For 13 crystals of space group P-4m2, the mean nearest-neighbour distance, density and Young's modulus were calculated with SevenNet-l3i5+D3(BJ) in SevenNet, and the table gathers the results.

| crystal | mean nearest-neighbour distance (Å) | density (g/cm³) | Young's modulus (GPa) |
|---|---|---|---|
| KNa3Se2 | 2.9899 | 2.6 | 26.2 |
| In2AsP | 2.5857 | 5.1 | 72.7 |
| GaInN2 | 2.0268 | 6.5 | 171.9 |
| SiGeS4 | 2.1982 | 2.9 | 40.0 |
| TiSiS4 | 2.2119 | 2.6 | 37.8 |
| Zr2NiPtGe2 | 2.5640 | 8.9 | 114.5 |
| SiSnS4 | 2.2932 | 3.3 | 31.9 |
| Ti2NiPtGe2 | 2.4547 | 8.6 | 135.2 |
| ZnCdSe2 | 2.5130 | 5.4 | 40.3 |
| Ga2AsP | 2.3916 | 4.8 | 89.3 |
| InBN2 | 1.7811 | 6.3 | 255.0 |
| Hf2NiPtGe2 | 2.5455 | 11.8 | 127.6 |
| Al2AsP | 2.3891 | 3.1 | 96.0 |

In most rows, Young's modulus and density move together: a higher Young's modulus usually comes with a higher density. The rule does not hold for every pair. InBN2 has a higher Young's modulus than Zr2NiPtGe2 (255.0 GPa against 114.5 GPa), yet a lower density (6.3 g/cm³ against 8.9 g/cm³). Those that contain indium, 3 in all, reach a mean Young's modulus of 166.5 GPa, while the remaining crystals average 73.9 GPa. KNa3Se2 has the lowest Young's modulus in the set, 26.2 GPa, while that of InBN2 is the highest, at 255.0 GPa. No simple trend in Young's modulus appears down the group: Ti2NiPtGe2 135.2 GPa, Zr2NiPtGe2 114.5 GPa, Hf2NiPtGe2 127.6 GPa.